This table gives the elastic constant C33 and density of states near the Fermi level of 12 crystals of space group P4/mmm. All values were calculated with PBE using VASP 6.6.1.

| crystal | C33 (GPa) | DOS within 0.2 eV of the Fermi level (states/eV per atom) |
|---|---|---|
| GaH2F | 268.75 | 0.062 |
| ZrTiC2 | 478.39 | 0.157 |
| AgAuO | 190.20 | 0.238 |
| Zn2CuAg | 105.57 | 0.255 |
| Al5Ni3Cu2 | 163.58 | 0.274 |
| ZnNi | 173.34 | 0.313 |
| AlFe2Co3 | 267.75 | 0.455 |
| GaBi | 39.55 | 0.486 |
| RhW | 493.13 | 0.490 |
| TiTaAl5Co | 222.79 | 0.616 |
| TiNbSi2 | 311.33 | 0.634 |
| NbAlCo2 | 292.02 | 0.747 |

The density of states near the Fermi level ranges from 0.062 states/eV per atom for GaH2F to 0.747 states/eV per atom for NbAlCo2. For these crystals, knowing the elastic constant C33 says little about the density of states near the Fermi level. The 3 crystals that contain cobalt have a mean density of states near the Fermi level of 0.606 states/eV per atom, compared with 0.323 states/eV per atom for the others.